For 14 crystals of space group Pm, we calculated the minimum direct gaps with SCAN, using VASP 6.6.1, and collect the results in the following table. The crystal structures used here had been relaxed beforehand with PBEsol. The mean atomic mass in the table is not a result of the calculations. It follows directly from the chemical formula.

```json
[
  {"crystal": "MgZn2CdO4", "mean atomic mass (u)": 41.43, "minimum direct gap (eV)": 1.189},
  {"crystal": "Al3InAs3P", "mean atomic mass (u)": 56.44, "minimum direct gap (eV)": 1.633},
  {"crystal": "Ta3Al3N8", "mean atomic mass (u)": 52.56, "minimum direct gap (eV)": 2.802},
  {"crystal": "SiGeSn2O8", "mean atomic mass (u)": 38.84, "minimum direct gap (eV)": 2.111},
  {"crystal": "MgZn7O8", "mean atomic mass (u)": 38.12, "minimum direct gap (eV)": 1.407},
  {"crystal": "Na2TaNbO6", "mean atomic mass (u)": 41.58, "minimum direct gap (eV)": 2.723},
  {"crystal": "Zr2SiGeO8", "mean atomic mass (u)": 34.26, "minimum direct gap (eV)": 2.893},
  {"crystal": "Si2Ge3SnN8", "mean atomic mass (u)": 36.06, "minimum direct gap (eV)": 2.611},
  {"crystal": "TiSn2Pb3O9", "mean atomic mass (u)": 70.06, "minimum direct gap (eV)": 2.577},
  {"crystal": "Al2Ga4As3P3", "mean atomic mass (u)": 54.21, "minimum direct gap (eV)": 1.530},
  {"crystal": "Y2GaAsN4", "mean atomic mass (u)": 47.31, "minimum direct gap (eV)": 0.932},
  {"crystal": "Zn2CdSnO4", "mean atomic mass (u)": 53.23, "minimum direct gap (eV)": 2.097},
  {"crystal": "TaVO5", "mean atomic mass (u)": 44.56, "minimum direct gap (eV)": 1.596},
  {"crystal": "GeSn2N4", "mean atomic mass (u)": 52.30, "minimum direct gap (eV)": 0.778}
]
```

The minimum direct gap ranges from 0.778 eV for GeSn2N4 to 2.893 eV for Zr2SiGeO8. Knowing the mean atomic mass of a crystal in this set tells one little about its minimum direct gap. The mean minimum direct gap is 2.538 eV for the 3 crystals that contain silicon and 1.751 eV for all other entries. MgZn2CdO4 and Na2TaNbO6 have nearly the same mean atomic mass (41.43 u and 41.58 u), but their minimum direct gap differs clearly: 1.189 eV for MgZn2CdO4 and 2.723 eV for Na2TaNbO6.